# On the densities of states near the Fermi level of crystals that contain calcium

The following table gives the calculated densities of states near the Fermi level of 7 crystals that contain calcium. The calculations were carried out with r2SCAN in VASP 6.6.1. The crystal structures had been relaxed beforehand with PBEsol. The mean atomic mass is included for comparison. It is obtained from the formula rather than from the calculations.

| crystal | structure | mean atomic mass (u) | DOS within 0.2 eV of the Fermi level (states/eV per atom) |
|---|---|---|---|
| Ca3AlN3 | P4/mmm | 27 | 0.31 |
| CaAl2Si2 | P-3m1 | 30 | 0.10 |
| SrCaNb2O6 | P4/mmm | 41 | 0.23 |
| CaSn | Cmcm | 79 | 0.41 |
| CaCdSn | P-62m | 90 | 0.09 |
| CaCdPb | P-62m | 120 | 0.16 |
| CaHg2Sb2 | I4/mmm | 137 | 0.45 |

The density of states near the Fermi level and the mean atomic mass do not appear to be related in any clear way for the crystals listed here. The values of the density of states near the Fermi level extend from 0.09 states/eV per atom, obtained for CaCdSn, up to 0.45 states/eV per atom, obtained for CaHg2Sb2.